### Surface energy and mean nearest-neighbour distance in a set of films with (001) faces

The table lists 8 films with (001) faces. For each, it gives the surface energy and mean nearest-neighbour distance. All values were calculated with PET-OMat-S in UPET.

```json
[
  {"crystal": "YP(001)", "crystal structure": "rock salt", "film": "8.4 Å", "surface energy (J/m²)": 0.7, "mean nearest-neighbour distance (Å)": 2.7898},
  {"crystal": "In2Ni3Sb2(001)", "crystal structure": "C2/m", "film": "5.1 Å", "surface energy (J/m²)": 0.8, "mean nearest-neighbour distance (Å)": 2.5432},
  {"crystal": "PdGe(001)", "crystal structure": "Pnma", "film": "12.4 Å", "surface energy (J/m²)": 1.0, "mean nearest-neighbour distance (Å)": 2.5238},
  {"crystal": "Al2Co(001)", "crystal structure": "I4/mmm", "film": "8.3 Å", "surface energy (J/m²)": 1.3, "mean nearest-neighbour distance (Å)": 2.5072},
  {"crystal": "Co2SbAsSe2(001)", "crystal structure": "P2_1", "film": "5.8 Å", "surface energy (J/m²)": 0.6, "mean nearest-neighbour distance (Å)": 2.3363},
  {"crystal": "CoNiSiGe(001)", "crystal structure": "P2_1/m", "film": "5.9 Å", "surface energy (J/m²)": 1.4, "mean nearest-neighbour distance (Å)": 2.2770},
  {"crystal": "TaNb2C3(001)", "crystal structure": "I4/mmm", "film": "13.5 Å", "surface energy (J/m²)": 1.2, "mean nearest-neighbour distance (Å)": 2.1866},
  {"crystal": "TiB(001)", "crystal structure": "Pnma", "film": "4.6 Å", "surface energy (J/m²)": 2.8, "mean nearest-neighbour distance (Å)": 1.9494}
]
```

There is an inverse trend here. Where the surface energy is higher, the mean nearest-neighbour distance is mostly smaller. Not every pair fits. In2Ni3Sb2(001) has the higher surface energy, 0.8 J/m² compared with 0.6 J/m² for Co2SbAsSe2(001). Its mean nearest-neighbour distance, 2.5432 Å, is larger than the 2.3363 Å of Co2SbAsSe2(001). The top value of the surface energy belongs to TiB(001): 2.8 J/m². The bottom value belongs to Co2SbAsSe2(001): 0.6 J/m².